I ran PET-OMAD-S calculations in UPET 0.3.1 on 10 crystals that contain potassium to get their volume per atom, formation energy and maximum zone-centre phonon frequency without LO shift. The table gives the results.

```
crystal,volume per atom (Å³),formation energy (eV/atom),"max. phonon at Γ, no LO shift (cm⁻¹)"
K3BrCl2 (I4/mmm),32.1,-1.93,140.5
K2TlBiCl6 (Fm-3m),35.6,-1.35,262.5
CsKS (P4/nmm),34.6,-1.08,182.8
K4Sb3Br3 (Cm),35.8,-0.96,200.6
K3AsS4 (I-42m),34.6,-0.77,402.4
KCuTe (P4/nmm),26.2,-0.50,153.2
KTi2PC (P4mm),21.5,-0.44,567.9
KAuH2S2 (Pm),18.9,-0.37,2494.3
RbKH2 (R-3m),24.2,-0.20,655.6
K3Cu3Sb2 (R-3m),27.0,-0.18,250.3
```

The volume per atom ranges from 18.9 Å³ for KAuH2S2 to 35.8 Å³ for K4Sb3Br3. As a rule, a higher formation energy goes with a smaller volume per atom in this table. Compare K4Sb3Br3 with K3BrCl2: the first has the higher formation energy (-0.96 eV/atom against -1.93 eV/atom) and still the larger volume per atom (35.8 Å³ against 32.1 Å³). A further exception appears when I compare K3Cu3Sb2 with KTi2PC. K3Cu3Sb2 has the higher formation energy of the two, -0.18 eV/atom against -0.44 eV/atom, yet the volume per atom of K3Cu3Sb2 is larger, with 27.0 Å³ against 21.5 Å³ for KTi2PC.